# Volume per atom and formation energy for crystals of space group I4mm that contain phosphorus

We calculated the volume per atom and formation energy of 8 crystals of space group I4mm that contain phosphorus. The method was r2SCAN, and the program was VASP 6.6.1. The results are in the table. We did not calculate the mean atomic mass. We read it off the chemical formula.

| crystal | mean atomic mass (u) | volume per atom (Å³) | formation energy (eV/atom) |
|---|---|---|---|
| Ba4BiPO | 115 | 35.13 | −1.71 |
| GaIn6As2P5 | 76 | 21.18 | −0.08 |
| AlIn6As2P5 | 73 | 21.18 | −0.12 |
| SrNi2BiP | 89 | 20.27 | −0.57 |
| SrPd2AsP | 81 | 18.77 | −0.87 |
| Ba4BiPS | 117 | 41.79 | −1.35 |
| SrAg2BiP | 109 | 24.27 | −0.38 |
| Ba4BiPSe | 124 | 44.05 | −1.25 |

The volume per atom ranged from 18.77 Å³ for SrPd2AsP to 44.05 Å³ for Ba4BiPSe. Volume per atom and mean atomic mass tended to rise together. A larger volume per atom usually came with a higher mean atomic mass.

AlIn6As2P5 went against this. Its volume per atom was larger than that of SrPd2AsP (21.18 Å³ against 18.77 Å³). Yet its mean atomic mass was lower: 73 u against 81 u. The mean volume per atom was 40.32 Å³ for the 3 crystals that contain barium. It was 21.13 Å³ for all other crystals.